Crystals of space group I4/m: mean nearest-neighbour distance, density and maximum atomic spin moment

We calculated the mean nearest-neighbour distance, density and maximum atomic spin moment of 8 crystals of space group I4/m. The method was r2SCAN, and the program was VASP. The mean atomic mass needs no calculation. The formula fixes it.

| crystal | mean nearest-neighbour distance (Å) | mean atomic mass (u) | density (g/cm³) | max. spin moment of an atom (μB) |
|---|---|---|---|---|
| CoNi2Pt12 | 2.7102 | 168 | 19.06 | 2.3 |
| NiPt4 | 2.7083 | 168 | 19.12 | 1.0 |
| TiRuPb2O6 | 2.1104 | 66 | 8.91 | 1.4 |
| La2AlRuO6 | 2.0195 | 50 | 7.14 | 0.8 |
| Sr2TiRuO6 | 2.1056 | 42 | 5.80 | 1.5 |
| Ca2NiWO6 | 2.0288 | 42 | 6.03 | 1.7 |
| Sr2CuSeO6 | 1.9905 | 41 | 5.86 | 0.6 |
| CrHO2 | 1.4350 | 21 | 3.56 | 2.9 |

The table shows a trend. When the mean atomic mass is higher, the density is mostly higher too. Sr2CuSeO6 and Sr2TiRuO6 are a counterexample. With 42 u against 41 u, Sr2TiRuO6 has the higher mean atomic mass. But its density is lower: 5.80 g/cm³, against 5.86 g/cm³ for Sr2CuSeO6. The mean density is 14.74 g/cm³ for the 3 crystals that contain nickel, and 6.25 g/cm³ for the rest.